### Calculated mean nearest-neighbour distance and density of crystals that contain boron

Calculated values of the mean nearest-neighbour distance and density for 20 crystals that contain boron are summarized below. The calculations used PET-OMat-S as implemented in UPET 0.3.1. The column for the mean atomic mass is derived from the formula rather than from the calculations.

| crystal | structure | mean nearest-neighbour distance (Å) | density (g/cm³) | mean atomic mass (u) |
|---|---|---|---|---|
| Al2BSb3 | I-4m2 | 2.53 | 4.562 | 72 |
| Hf2Nb4B5 | C2 | 2.28 | 8.493 | 71 |
| Y2B | R-3m | 2.59 | 4.023 | 63 |
| Cd3BN3 | P4/mmm | 1.92 | 6.658 | 56 |
| ZrB | rock salt | 2.45 | 5.742 | 51 |
| Fe3PtB4 | Imm2 | 1.99 | 9.627 | 51 |
| Mo5B6 | Cmmm | 2.05 | 8.271 | 50 |
| Y2Sc2BN5 | R3m | 2.23 | 5.011 | 35 |
| NiB | Pnma | 1.95 | 7.173 | 35 |
| Mg6Zn2BN | P4/mmm | 2.36 | 2.888 | 30 |
| B5As2P3 | Imm2 | 1.98 | 3.907 | 30 |
| Sc2InB2N5 | R-3m | 2.07 | 5.229 | 30 |
| AlGaBN3 | Pm | 1.73 | 4.456 | 25 |
| Al2B2P3N | P3m1 | 1.93 | 2.787 | 23 |
| AlAgB4C4 | P2/m | 1.69 | 3.915 | 23 |
| Mg2VBO6 | R3 | 1.67 | 3.473 | 21 |
| CrB4 | Pnnm | 1.80 | 4.286 | 19 |
| Mg2TiB6 | Cmmm | 1.98 | 3.251 | 18 |
| MgAlB4 | Immm | 1.98 | 2.928 | 16 |
| AlB3N4 | P-4m2 | 1.63 | 3.423 | 14 |

The mean nearest-neighbour distance and the mean atomic mass broadly rise together: a larger mean nearest-neighbour distance usually goes with a higher mean atomic mass. An example that departs from the trend is Mg6Zn2BN. Its mean nearest-neighbour distance of 2.36 Å lies above the 1.92 Å of Cd3BN3, yet its mean atomic mass is lower: 30 u against 56 u. For Fe3PtB4 and MgAlB4, the mean nearest-neighbour distance is nearly the same, 1.99 Å and 1.98 Å, whereas the mean atomic mass differs clearly, 51 u compared with 16 u. The mean nearest-neighbour distance ranges from 1.63 Å for AlB3N4 to 2.59 Å for Y2B.